Films that contain bromine and their computed ionisation energy, minimum direct gap and electron affinity

The table lists ionisation energy, minimum direct gap and electron affinity for 6 films that contain bromine. All values were calculated with PBE+D3(BJ) in GPAW. Structure relaxation was done separately, with PBEsol.

| crystal | crystal structure | film | ionisation energy (eV) | minimum direct gap (eV) | electron affinity (eV) |
|---|---|---|---|---|---|
| Cd2AsBr(11-20) | P3m1 | 8.3 Å | 4.850 | 0.5 | 4.463 |
| Cu2BrCl(010) | Pmc2_1 | 19.8 Å | 5.007 | 0.9 | 4.137 |
| K2BrCl(11-20) | R-3m | 4.5 Å | 5.857 | 4.3 | 1.584 |
| Ca2BrCl3(11-20) | P-6m2 | 11.8 Å | 6.092 | 4.1 | 2.008 |
| CaBr2(001) | Pnnm | 10.8 Å | 6.305 | 4.3 | 2.020 |
| Mg3H2Br2Cl2(100) | – | 7 Å, Br at the surface | 7.318 | 4.3 | 3.171 |

As a tendency, a larger minimum direct gap goes with a higher ionisation energy. One exception involves K2BrCl(11-20) and Ca2BrCl3(11-20). Of the two, K2BrCl(11-20) has the larger minimum direct gap, 4.3 eV to 4.1 eV. Its ionisation energy, at 5.857 eV, is lower than the 6.092 eV of Ca2BrCl3(11-20). Of all entries, Mg3H2Br2Cl2(100) has the highest ionisation energy (7.318 eV). Cd2AsBr(11-20) has the lowest (4.850 eV).